### Results for the minimum direct gaps of crystals that contain cadmium

Using GPAW 26.7.0 and PBEsol+D3(BJ), we determined the minimum direct gaps of 11 crystals that contain cadmium. The table summarizes these results. The calculations were carried out on structures relaxed with r2SCAN. The mean atomic mass in the table was obtained directly from the formula and not from the calculations.

```
crystal     structure  minimum direct gap (eV)  mean atomic mass (u)
ZnAl4CdSe8         C2                     2.05                 65.53
Ba2CdS3          Pnma                     2.01                 80.54
Zn2CdS3        Cmc2_1                     1.61                 56.56
MgCdSe2          P3m1                     1.16                 73.66
MgCd2Te3         Imm2                     1.10                105.32
Mg3Zn2CdO6       P3m1                     0.88                 34.34
BeCd5Se3S3       P3m1                     0.64                 75.35
Zn2CdTe2Se         Cm                     0.62                 96.22
ZnCd5Se3S3       P3m1                     0.57                 80.04
Cd2TeSe         I-42d                     0.47                107.85
Zn2CdO3            Cm                     0.18                 48.53
```

The largest minimum direct gap in the table was found for ZnAl4CdSe8, at 2.05 eV, and the smallest for Zn2CdO3, at 0.18 eV. No clear relation between the mean atomic mass and the minimum direct gap was found in this table.